Calculated effective electron mass and minimum optical phonon frequency are given for 6 crystals that contain magnesium. The calculations used r2SCAN+D3(BJ) and were run in VASP 6.6.1.

| crystal | electron mass (mₑ) | min. optical phonon at Γ (cm⁻¹) |
|---|---|---|
| Mg3P2 (P-3m1) | 0.34 | 164 |
| MgI2 (CdI2 type) | 0.49 | 67 |
| Mg2Al2Te2S3 (P-3m1) | 0.34 | 32 |
| Mg2AsCl (P3m1) | 0.26 | 79 |
| Mg2Ga2Te2S3 (P-3m1) | 0.30 | 37 |
| Mg2In2Te2S3 (P-3m1) | 0.32 | 23 |

MgI2 has the largest effective electron mass in this set (0.49 mₑ). The smallest value is that of Mg2AsCl (0.26 mₑ). No clear dependence of the effective electron mass on the minimum optical phonon frequency can be read from the table.